The table below lists 8 crystals that contain tin with their effective hole mass, band gap and effective electron mass, all calculated with PBEsol in CP2K. We take the crystal structures as relaxed earlier with r2SCAN.

| crystal | hole mass (mₑ) | band gap (eV) | electron mass (mₑ) |
|---|---|---|---|
| Si2Ge3Sn (Cc) | 0.1 | 0.3 | 0.3 |
| KYSn2O6 (Amm2) | 1.4 | 1.3 | 0.2 |
| Sr3HfSn2O9 (P4/mmm) | 1.3 | 1.8 | 0.3 |
| WSnO5 (C2) | 3.1 | 2.2 | 1.2 |
| HfSnO4 (R-3m) | 1.0 | 2.2 | 0.3 |
| Hf2SiSnO8 (Immm) | 1.9 | 2.6 | 0.4 |
| SnC3O8 (C2) | 3.4 | 3.0 | 0.7 |
| Hf2SiSnO8 (I-4m2) | 3.0 | 3.6 | 0.5 |

Hf2SiSnO8 (I-4m2) has the largest band gap of the table, 3.6 eV. At the other end is Si2Ge3Sn, with 0.3 eV. There is a general tendency for the effective hole mass to be larger in crystals whose band gap is larger. An exception appears with HfSnO4 and KYSn2O6. The effective hole mass of HfSnO4 is smaller (1.0 mₑ, against 1.4 mₑ for KYSn2O6), even though HfSnO4 has the larger band gap (2.2 eV, against 1.3 eV).